# Calculated gap between filled and empty levels and maximum atomic spin moment of point defects in crystals that contain caesium

The table below gives the gap between filled and empty levels and maximum atomic spin moment of 7 point defects in crystals that contain caesium. All values come from PBE+D3(BJ) calculations carried out in VASP. The crystal structures used here come from an earlier relaxation with PBEsol.

| crystal | crystal structure | defect | gap between filled and empty levels (eV) | max. spin moment of an atom (μB) |
|---|---|---|---|---|
| Cs2SiAsP | Ima2 | P-on-Si antisite, cell of 30 atoms | 0.066 | 0.085 |
| Cs6BrCl5 | Cmmm | Cl vacancy (site 1 of 3), cell of 23 atoms | 0.070 | 0.012 |
| CsCl | rock salt | H interstitial, cell of 33 atoms | 2.763 | 0.357 |
| Cs4IClF2 | P4/m | Te-doped, cell of 32 atoms | 0.429 | 0.420 |
| Cs2BrCl | P4/mmm | Te-doped, +1.2% biaxial strain in the (001) plane, cell of 32 atoms | 0.000 | 0.407 |
| CsHSO4 | P2_1/c | F-doped, cell of 28 atoms | 1.238 | 0.224 |
| Cs2AlAgCl6 | Fm-3m | Cs vacancy, cell of 39 atoms | 0.000 | 0.109 |

Knowing the gap between filled and empty levels of a crystal in this table tells little about its maximum atomic spin moment.